**Defect formation energy, outward shift of the neighbours, maximum shift of a host atom and density of states near the Fermi level for point defects in crystals that contain niobium**

For 6 point defects in crystals that contain niobium, defect formation energy, outward shift of the neighbours, maximum shift of a host atom and density of states near the Fermi level were calculated with PBE+D3(BJ), using the unnamed code.

| crystal | crystal structure | defect | defect formation energy (eV) | mean outward shift of neighbours (Å) | max. shift of a host atom (Å) | DOS within 0.4 eV of the Fermi level (states/eV per atom) |
|---|---|---|---|---|---|---|
| NbW2MoS8 | Pmm2 | S-on-W antisite (site 1 of 2), cell of 24 atoms | 4.58 | 0.06 | 0.152 | 0.2 |
| NbWSe4 | P-6m2 | Nb vacancy, cell of 53 atoms | 4.64 | 0.03 | 0.127 | 0.4 |
| NbW3Se6S2 | Cm | W vacancy (site 1 of 3), cell of 23 atoms | 4.83 | 0.02 | 0.401 | 0.5 |
| Nb2Se3S | P3m1 | Nb vacancy (next to 6 Se), cell of 23 atoms | 4.36 | −0.02 | 0.071 | 0.6 |
| Nb2W2Se3S5 | P3m1 | S-on-Se antisite (site 2 of 3), cell of 48 atoms | −0.59 | −0.03 | 0.035 | 0.4 |
| Nb2W2Se7S | P3m1 | W-on-Nb antisite (site 1 of 2), cell of 48 atoms | 0.75 | −0.04 | 0.073 | 0.3 |

Outward shift of the neighbours ranges from −0.04 Å for the W-on-Nb antisite in Nb2W2Se7S to 0.06 Å for the S-on-W antisite in NbW2MoS8. The outward shift of the neighbours and the defect formation energy tend to rise together: a larger outward shift of the neighbours mostly comes with a higher defect formation energy. The S-on-W antisite in NbW2MoS8 does not fit this trend. Its outward shift of the neighbours is larger than that of the W vacancy in NbW3Se6S2 (0.06 Å against 0.02 Å), yet its defect formation energy is lower (4.58 eV against 4.83 eV). The defects carry no charge. Atoms removed or added are exchanged with the pure elements.